## Change in volume per atom and distance to the site's neighbours of indium-doped crystals

This table lists the change in volume per atom and distance to the site's neighbours of 13 indium-doped crystals. All values were calculated with PET-MAD-S 1.6 in UPET.

| crystal | crystal structure | defect | change in volume (%) | mean distance to neighbours (Å) |
|---|---|---|---|---|
| Ti3Sb | Pm-3n | In-doped, cell of 32 atoms | 0.2 | 2.9169 |
| GaPt6Sn | P4/mmm | In-doped, cell of 32 atoms | 0.0 | 2.8443 |
| BeSnAs2 | R3m | In-doped, cell of 28 atoms | -0.2 | 2.6071 |
| ThGeSe | I4/mmm | In-doped, cell of 30 atoms | 0.9 | 3.0789 |
| MgZn4CdO6 | P3m1 | In-doped, cell of 36 atoms | 1.5 | 2.0795 |
| SiGe2Sn | R3m | In-doped, cell of 32 atoms | 1.7 | 2.6001 |
| GaCd2AgTe4 | I-42m | In-doped, cell of 32 atoms | 1.2 | 2.7974 |
| Li4HgRh2Si | R3m | In-doped, cell of 32 atoms | 3.1 | 2.7173 |
| LaYZn5Pd5 | P3m1 | In-doped, cell of 36 atoms | 1.3 | 2.7819 |
| AlGa2SbAs2 | Imm2 | In-doped, cell of 30 atoms | 1.4 | 2.6370 |
| Pt7Ir | Cmmm | In-doped, cell of 32 atoms | 1.0 | 2.8068 |
| AlGa3O6 | R3 | In-doped, cell of 40 atoms | 3.0 | 2.1230 |
| PbSe2 | I4/mcm | In-doped, cell of 24 atoms | -0.8 | 3.1852 |

Of the crystals listed, In-doped PbSe2 has the largest distance to the site's neighbours (3.1852 Å) and In-doped MgZn4CdO6 the smallest (2.0795 Å). The distance to the site's neighbours and the change in volume per atom mostly move in opposite directions: a larger distance to the site's neighbours usually comes with a smaller change in volume per atom. Compare In-doped GaCd2AgTe4 with In-doped BeSnAs2. Although In-doped GaCd2AgTe4 has the larger distance to the site's neighbours (2.7974 Å, against 2.6071 Å), its change in volume per atom of 1.2 % is larger than the -0.2 % of In-doped BeSnAs2.